# Point defects in crystals that contain copper compared by change in volume per atom, distance to the site's neighbours and substitution energy

I calculated the change in volume per atom, distance to the site's neighbours and substitution energy for 19 point defects in crystals that contain copper with PBEsol, using the unnamed code, and put the results in the table below.

\begin{tabular}{lrrrrr}
\hline
crystal & crystal structure & defect & change in volume (\%) & mean distance to neighbours (Å) & substitution energy (eV) \\
\hline
CaCuO2 & P4/mmm & Te-doped, cell of 32 atoms & 3.8 & 2.02 & 0.6 \\
CuPtAsS2 & Cmc2\_1 & Sb-doped, cell of 30 atoms & 3.4 & 2.64 & 2.1 \\
CuBC4N4 & P-43m & In-doped, cell of 40 atoms & 2.8 & 2.07 & 4.5 \\
AlCu2BS4 & I-4 & Sn-doped, cell of 32 atoms & 2.8 & 2.54 & 2.9 \\
CaCuAs & P6\_3/mmc & Te-doped, cell of 24 atoms & 2.6 & 2.53 & 0.7 \\
Al3CuP2Se2 & P-4m2 & Sn-doped, cell of 32 atoms & 2.3 & 2.57 & 2.6 \\
In2Cu2SeS3 & C2 & Cl-doped, cell of 32 atoms & 2.0 & 2.69 & 0.8 \\
Cu2GeS3 & Imm2 & Se-doped, cell of 30 atoms & 1.1 & 2.37 & 0.4 \\
Cu & fcc & Cr-doped, cell of 27 atoms & 1.1 & 2.54 & 1.1 \\
MgCu2SiSe4 & Pmn2\_1 & Cl-doped, cell of 32 atoms & 0.9 & 2.54 & 0.7 \\
CuPb2TeO6 & I4/m & N-doped, cell of 50 atoms & 0.7 & 1.99 & 4.4 \\
Al6CoNiCu2 & P3m1 & Li-doped, cell of 30 atoms & 0.6 & 2.58 & 0.7 \\
Mg2GaCuSe4 & I-42m & As-doped, cell of 40 atoms & 0.2 & 2.46 & 2.0 \\
FeNiCu & P3m1 & Mn-doped, cell of 27 atoms & 0.0 & 2.49 & 0.3 \\
Cd3Cu2Sn3O8 & C2 & Al-doped, cell of 32 atoms & -0.3 & 1.81 & -2.2 \\
ZnCuAgSnSe4 & I-4 & Hf-doped, cell of 32 atoms & -0.5 & 2.53 & -1.8 \\
InCuTe2 & I-42d & Al-doped, cell of 32 atoms & -1.2 & 2.66 & -0.2 \\
Li4In2CoCu & R3m & Ni-doped, cell of 32 atoms & -1.6 & 2.58 & 0.3 \\
Cu2Sb & P4/nmm & Ga-doped, cell of 24 atoms & -2.0 & 2.65 & 0.1 \\
\hline
\end{tabular}

- Going up in change in volume per atom, the substitution energy mostly goes up as well: a larger change in volume per atom tends to come with a higher substitution energy.
- Te-doped CaCuO2 and N-doped CuPb2TeO6 go against it. The change in volume per atom of Te-doped CaCuO2 is larger than that of N-doped CuPb2TeO6 (3.8 % and 0.7 %), but the substitution energy of Te-doped CaCuO2 is lower: 0.6 eV compared with 4.4 eV.
- In-doped CuBC4N4 has the highest substitution energy in the table (4.5 eV), and Al-doped Cd3Cu2Sn3O8 has the lowest substitution energy (-2.2 eV).